Table of density of states near the Fermi level and maximum zone-centre phonon frequency without LO shift for crystals of four elements

What follows is a table of density of states near the Fermi level and maximum zone-centre phonon frequency without LO shift for 7 crystals of four elements, computed with tblite at the GFN1-xTB level.

| crystal | structure | DOS within 0.2 eV of the Fermi level (states/eV per atom) | max. phonon at Γ, no LO shift (cm⁻¹) |
|---|---|---|---|
| AlB3PN3 | P3m1 | 0.06 | 1024.55 |
| TaSi3Ge3C | Cm | 0.75 | 688.20 |
| Si3Ge2SnC2 | Cmm2 | 0.27 | 750.40 |
| Si3Ge2PbC2 | Cmm2 | 0.26 | 728.89 |
| TaSi4Ge2C3 | P3m1 | 0.40 | 755.00 |
| Si3Ge2PbC2 | Pmm2 | 0.25 | 831.89 |
| Si4GeSnC4 | Imm2 | 0.18 | 765.67 |

The density of states near the Fermi level ranges from 0.06 states/eV per atom for AlB3PN3 up to 0.75 states/eV per atom for TaSi3Ge3C. Looking at the density of states near the Fermi level and the maximum zone-centre phonon frequency without LO shift side by side, one tends to fall as the other rises: a higher density of states near the Fermi level mostly comes with a lower maximum zone-centre phonon frequency without LO shift. One departure from this trend is TaSi4Ge2C3: its density of states near the Fermi level of 0.40 states/eV per atom is higher than that of Si3Ge2PbC2 (Cmm2) (0.26 states/eV per atom), yet its maximum zone-centre phonon frequency without LO shift, 755.00 cm⁻¹, is higher than the 728.89 cm⁻¹ of Si3Ge2PbC2 (Cmm2).